Calculations with r2SCAN in VASP 6.6.1 give the maximum gap near the Fermi level, defect formation energy and maximum atomic spin moment of the 10 point defects in crystals that contain aluminium listed here.

```
crystal      crystal structure                                               defect  max. gap near the Fermi level (eV)  defect formation energy (eV)  max. spin moment of an atom (μB)
Al3Ga2P5                    Cm           Ga vacancy (site 1 of 2), cell of 29 atoms                               1.074                           4.9                             0.302
AlGa2N3                     Cm            N vacancy (site 3 of 6), cell of 35 atoms                               2.215                           4.3                             0.199
Al4AsP3                     Pm     Al-on-P antisite (site 1 of 3), cell of 32 atoms                               0.844                           4.7                             0.182
ScAl2N3                 P6_3mc  N vacancy (next to 1 Al and 3 Sc), cell of 47 atoms                               1.223                           4.6                             0.145
TaNb3Al4O16               Immm           Al vacancy (site 1 of 2), cell of 23 atoms                               1.788                          13.1                             0.433
AlCl3                        –                  Al vacancy, sheet, cell of 31 atoms                               3.003                           8.9                             0.399
Al5AsP4                    I-4                  Al-on-As antisite, cell of 40 atoms                               0.508                           4.4                             0.182
YAlO3                     Imma                          Y vacancy, cell of 39 atoms                               4.600                          13.6                             0.608
ZnAl2Se4                   I-4           Al vacancy (site 1 of 2), cell of 34 atoms                               0.896                           4.4                             0.287
Na7Al3O8                   P-1           Na vacancy (site 7 of 7), cell of 35 atoms                               3.650                           3.7                             0.174
```

The defect formation energy generally follows the maximum atomic spin moment. A larger maximum atomic spin moment usually comes with a higher defect formation energy, though not in every case. One counterexample is the N vacancy in AlGa2N3, whose maximum atomic spin moment of 0.199 μB is larger than that of the N vacancy in ScAl2N3 (0.145 μB), although its defect formation energy, 4.3 eV, is lower than the 4.6 eV of the N vacancy in ScAl2N3.

Of the crystals listed, 3 contain oxygen. Their mean defect formation energy is 10.1 eV, while that of the others is 5.2 eV. Of the crystals in the table, the Y vacancy in YAlO3 has the highest defect formation energy at 13.6 eV, and the Na vacancy in Na7Al3O8 has the lowest, at 3.7 eV.

All defects considered are neutral. Their energies refer to atoms exchanged with the pure elements.